Calculated elastic constant C12 and lattice parameter a across crystals of the Cu3Au type

Covered here: 17 crystals of the Cu3Au type, each with its elastic constant C12 and lattice parameter a as calculated by optB88-vdW in VASP 6.6.1.

| crystal | C12 (GPa) | a (Å) |
|---|---|---|
| YPb3 | 49.3 | 4.879 |
| YSn3 | 53.1 | 4.723 |
| YIn3 | 40.5 | 4.642 |
| YGa3 | 43.4 | 4.277 |
| YAl3 | 34.1 | 4.267 |
| AgAu3 | 123.3 | 4.147 |
| MgAg3 | 73.7 | 4.137 |
| CuAu3 | 131.7 | 4.048 |
| HfIr3 | 214.6 | 3.971 |
| NbIr3 | 213.5 | 3.937 |
| TaIr3 | 221.6 | 3.932 |
| FeIr3 | 193.2 | 3.833 |
| TiCu3 | 119.8 | 3.777 |
| Fe3As | 111.2 | 3.686 |
| TiNi3 | 148.1 | 3.600 |
| Co3W | 205.4 | 3.589 |
| FeCo3 | 174.5 | 3.527 |

Among all entries, YPb3 shows the largest lattice parameter a (4.879 Å) and FeCo3 the smallest (3.527 Å). Sorting by elastic constant C12 shows a tendency: the higher the elastic constant C12, the smaller the lattice parameter a, with some departures. HfIr3 and Fe3As run against this tendency: HfIr3 has the higher elastic constant C12 of the two (214.6 GPa against 111.2 GPa), yet its lattice parameter a is larger (3.971 Å against 3.686 Å). Mean lattice parameter a: 4.558 Å for the 5 crystals that contain yttrium, 3.849 Å for the others.